The table lists change in volume per atom and distance to the site's neighbours for 12 point defects in crystals that contain gold, all computed with PBEsol in VASP 6.6.1.

```
crystal     crystal structure                                              defect  change in volume (%)  mean distance to neighbours (Å)
SrAuSi3                  I4mm                          As-doped, cell of 25 atoms                  1.26                            2.625
Cu3Au                   P-6m2                                              25% Pt                 -1.15                            2.685
Ti2CoAuGe2             Pmn2_1                          Zn-doped, cell of 24 atoms                 -1.10                            2.734
CuAu2Sn3             P6_3/mcm                                              25% Ag                  1.62                            2.784
Cu2AuSn                  Amm2                                              25% Li                  0.47                            2.795
AuPd                     R-3m  12.5% Ag, +0.8% biaxial strain in the (0001) plane                 -0.11                            2.818
CuAu3              Cu3Au type                          Pt-doped, cell of 32 atoms                  0.68                            2.848
Cu3Au3Sn2                Amm2                                            8.33% Zn                  0.25                            2.873
InCdAu2Sn               P-6m2                                              25% Ag                 -0.38                            2.883
Cd3Au              Cu3Au type                          Pt-doped, cell of 32 atoms                 -0.78                            2.963
Zr3Au                   Pm-3n                          Cu-doped, cell of 32 atoms                 -0.45                            3.027
LaAuSn                 P6_3mc    25% Li, +1.2% biaxial strain in the (0001) plane                  0.17                            3.066
```

CuAu2Sn3 with 25% Ag has the largest change in volume per atom (1.62 %), Cu3Au with 25% Pt the smallest (-1.15 %). The change in volume per atom says little about the distance to the site's neighbours here.